Calculated values of density and volume per atom for crystals that contain germanium

The density and volume per atom of 16 crystals that contain germanium were computed at the PBE level with Quantum ESPRESSO 7.5. The table below gives the results. The mean atomic mass column followed directly from each formula and was not calculated.

```
crystal     structure  density (g/cm³)  volume per atom (Å³)  mean atomic mass (u)
GeBi2Te4        I-4m2              7.0                34.131                143.00
GePb2C            R3m              7.9                26.085                124.76
Rh6GePb         P-6m2             12.2                15.273                112.16
NiPd2PtGe2      P-4m2             11.3                15.035                101.98
In2CdGe2     I4_1/amd              6.4                25.411                 97.46
GeSb        rock salt              6.5                24.657                 97.19
RuGe        CsCl type             10.3                13.962                 86.85
Ba2HgGeO5        Pmm2              6.5                17.740                 69.76
LaAl2Ge2        P-3m1              4.9                22.793                 67.63
SiGe3           P-4m2              4.5                22.835                 61.49
TaFeGePbO6      F-43m              8.4                12.175                 61.26
ZrSi3Ge4         P3m1              4.1                23.645                 58.25
ZnGeN2            R3m              5.8                11.948                 41.51
Ge2SnO6            C2              4.2                15.631                 40.00
Ge3SnO8          Pmmm              6.1                10.493                 38.72
Si2GeSnO8          P1              3.2                16.305                 31.29
```

A higher density tended to go with a higher mean atomic mass. TaFeGePbO6 and In2CdGe2 went against this tendency. TaFeGePbO6 had the higher density (8.4 g/cm³ against 6.4 g/cm³), yet its mean atomic mass (61.26 u) was lower than that of In2CdGe2 (97.46 u). Despite heavier atoms, In2CdGe2 fell below TaFeGePbO6 in density. The larger volume per atom of In2CdGe2, 25.411 Å³ against 12.175 Å³, explained this, as density is the mean atomic mass over the volume per atom.